## Films with (100) faces: electron affinity, band gap and ionisation energy

Here are 16 films with (100) faces. The electron affinity, band gap and ionisation energy in each row come from PBE calculations run in GPAW. The geometries come from an earlier relaxation with r2SCAN, not from the method used for the values.

| crystal | crystal structure | film | electron affinity (eV) | band gap (eV) | ionisation energy (eV) |
|---|---|---|---|---|---|
| AlGa2N3(100) | Imm2 | 4.7 Å | 4.0 | 1.378 | 5.352 |
| HfSnO4(100) | C2/m | 10.5 Å | 4.1 | 1.742 | 5.828 |
| SrBiIO2(100) | Cmcm | 5.9 Å | 3.6 | 2.508 | 6.077 |
| Al2GaAs3(100) | Imm2 | 12.1 Å | 4.0 | 1.060 | 5.069 |
| ScTaO4(100) | I-4m2 | 3.9 Å | 3.2 | 4.061 | 7.302 |
| MgSb2O6(100) | P4_2/mnm | 7.0 Å | 6.2 | 1.908 | 8.119 |
| InAlN2(100) | Pna2_1 | 8.6 Å | 4.2 | 1.016 | 5.243 |
| RbO(100) | Immm | 12.5 Å | 1.0 | 0.905 | 1.943 |
| In3As2N(100) | I-4m2 | 4.1 Å | 4.3 | 0.301 | 4.553 |
| ZnCd2Te3(100) | Imm2 | 6.7 Å | 3.6 | 1.649 | 5.225 |
| HfO2(100) | P4_2/nmc | 8.8 Å | 1.9 | 3.232 | 5.182 |
| CdHgS2(100) | Pmn2_1 | 8.5 Å | 4.5 | 1.413 | 5.932 |
| Pb2SeS(100) | P4/nmm | 8.6 Å | 3.4 | 1.142 | 4.517 |
| KCdSb(100) | P4/nmm | 19.2 Å | 2.9 | 0.297 | 3.206 |
| KMgBi(100) | P4/nmm | 12.2 Å | 3.1 | 0.438 | 3.523 |
| SnO2(100) | Pbcn | 7.1 Å | 6.4 | 1.320 | 7.759 |

The ionisation energy ranges from 1.943 eV for RbO(100) up to 8.119 eV for MgSb2O6(100). Crystals with a larger band gap mostly have a higher ionisation energy too. Compare HfO2(100) and SnO2(100). The band gap of HfO2(100) is larger, 3.232 eV against 1.320 eV, but its ionisation energy is lower: 5.182 eV against 7.759 eV.